In this example we look at 18 point defects in crystals that contain nickel. For each of them the table gives the distance to the site's neighbours and change in volume per atom, all calculated with PET-OMat-S using UPET 0.3.1.

\begin{tabular}{lrrrr}
\hline
crystal & crystal structure & defect & mean distance to neighbours (Å) & change in volume (\%) \\
\hline
Zn3Ni3Au2 & P-4m2 & 12.5\% Li & 2.6631 & -1.1 \\
Zn2NiCu & Pmmm & 12.5\% Co, −2.4\% biaxial strain in the (010) plane & 2.5859 & -0.6 \\
Ni3PtSiGe & P3m1 & 16.7\% Pd & 2.5705 & -0.5 \\
Ta2Ni & I4/mcm & 12.5\% Co & 2.5831 & -0.1 \\
Zr3Ni3Sb4 & I-43d & 6.25\% Sn & 2.5761 & 0.0 \\
Al2NiO4 & spinel & Zn-doped, cell of 28 atoms & 1.9723 & 0.0 \\
MnAlNi2 & Heusler & 25\% Cr & 2.4992 & 0.1 \\
AlNi & Cmmm & 25\% Mn, +1.6\% biaxial strain in the (110) plane & 2.5108 & 0.3 \\
Al2NiCu & P4/mmm & 12.5\% Ga & 2.7201 & 0.4 \\
Al2CoNi & P2/m & 12.5\% Cu & 2.6294 & 0.4 \\
NiPt & P4/mmm & Au-doped, cell of 32 atoms & 2.6916 & 0.5 \\
Ni3Pt & Cmmm & 16.7\% Cu & 2.5908 & 0.8 \\
CoNi2Si6 & P-3m1 & Cu-doped, cell of 36 atoms & 2.3898 & 1.3 \\
Ni7PdSi4Ge4 & Pm & 12.5\% In & 2.6551 & 1.4 \\
NiPt3Si4 & Pm & 6.25\% Sb & 2.7155 & 2.4 \\
Ni & fcc & Cd-doped, cell of 27 atoms & 2.5618 & 3.0 \\
CoNiSiGe & Pmn2\_1 & 25\% Ga & 2.6499 & 4.7 \\
Co4NiSi10 & C2/m & 25\% Pt & 2.4892 & 5.3 \\
\hline
\end{tabular}

Reading down the column, we find that the change in volume per atom is largest for Co4NiSi10 with 25% Pt, at 5.3 %, and smallest for Zn3Ni3Au2 with 12.5% Li, at -1.1 %. Knowing the change in volume per atom of a crystal in this table does not tell us much about its distance to the site's neighbours, since the two show no clear relation here. Among the crystals listed, 4 contain cobalt. Their change in volume per atom averages 2.9 %, compared with 0.5 % for the others.